RPBE calculations in VASP supplied the minimum direct gap, electron affinity and ionisation energy of the 6 films that contain tellurium in the following table. The crystal structures had been relaxed beforehand with PBEsol.

| crystal | crystal structure | film | minimum direct gap (eV) | electron affinity (eV) | ionisation energy (eV) |
|---|---|---|---|---|---|
| Cd3Te2S(110) | – | 14 Å, S at the surface | 1.010 | 4.2 | 5.239 |
| In2TeS(100) | Pmn2_1 | 6.3 Å | 0.315 | 4.6 | 4.824 |
| Pb5Te2Se2S(11-20) | R3m | 8.8 Å | 1.154 | 3.5 | 4.606 |
| CdTe(110) | – | 14 Å, Te at the surface | 1.404 | 3.7 | 5.153 |
| Cd3Te2Se(110) | – | 14 Å, Se at the surface | 1.167 | 4.1 | 5.258 |
| GaInTe2(11-20) | R-3m | 4.2 Å | 0.514 | 4.5 | 5.053 |

The electron affinity ranges from 3.5 eV for Pb5Te2Se2S(11-20) to 4.6 eV for In2TeS(100). The minimum direct gap and the electron affinity broadly run against each other: crystals whose minimum direct gap is larger mostly have a smaller electron affinity. A departure from this is found for CdTe(110) and Pb5Te2Se2S(11-20). Although the minimum direct gap of CdTe(110) is larger (1.404 eV versus 1.154 eV), its electron affinity is larger (3.7 eV versus 3.5 eV).